Listed below are 18 films that contain iron with their mean nearest-neighbour distance and maximum atomic spin moment, as computed with PBEsol in GPAW 26.7.0.

| crystal | crystal structure | film | mean nearest-neighbour distance (Å) | max. spin moment of an atom (μB) |
|---|---|---|---|---|
| Ta2Fe7(001) | – | 13 Å, Ta at the surface | 2.454 | 2.34 |
| MgFeF4(010) | Cmmm | 13.7 Å | 1.981 | 3.61 |
| CeFeSi(100) | P4/nmm | 4.0 Å | 2.178 | 0.00 |
| FeCo(10-10) | R-3m | 4.3 Å | 2.354 | 2.78 |
| Fe2CoRh(110) | P4/mmm | 8.2 Å | 2.429 | 2.99 |
| BaFe2As2(101) | I4/mmm | 3.7 Å | 2.518 | 2.10 |
| Nb5Mn3Fe2(010) | – | 11 Å, Fe at the surface | 2.528 | 1.39 |
| FeCo4(100) | C2/m | 10.7 Å | 2.413 | 2.60 |
| MnFeNiPd(110) | P4mm | 5.7 Å | 2.468 | 3.85 |
| Fe7Mo2(001) | – | 13 Å, Mo at the surface | 2.443 | 2.41 |
| Fe3Co5Ru2(010) | – | 10 Å, Ru at the surface | 2.401 | 2.57 |
| Fe3Co2Ni(110) | P4/mmm | 4.0 Å | 2.350 | 2.86 |
| VAlFeCo(110) | F-43m | 4.0 Å | 2.278 | 0.00 |
| Fe3Ge(111) | Cu3Au type | 4.1 Å | 2.448 | 2.27 |
| Ga2Fe3Ru3(110) | – | 8 Å, Ru at the surface | 2.490 | 2.25 |
| FeGe2(101) | I4/mcm | 7.5 Å | 2.424 | 1.43 |
| FeSe(10-10) | NiAs type | 6.4 Å | 2.417 | 1.78 |
| Fe2CoPd(110) | P4/mmm | 3.8 Å | 2.387 | 2.87 |

The mean nearest-neighbour distance ranges from 1.981 Å for MgFeF4(010) to 2.528 Å for Nb5Mn3Fe2(010). Among the crystals listed, the mean nearest-neighbour distance gives no clear indication of the maximum atomic spin moment. Fe2CoRh(110) and FeGe2(101) differ little in mean nearest-neighbour distance, 2.429 Å compared with 2.424 Å, but considerably in maximum atomic spin moment, 2.99 μB compared with 1.43 μB.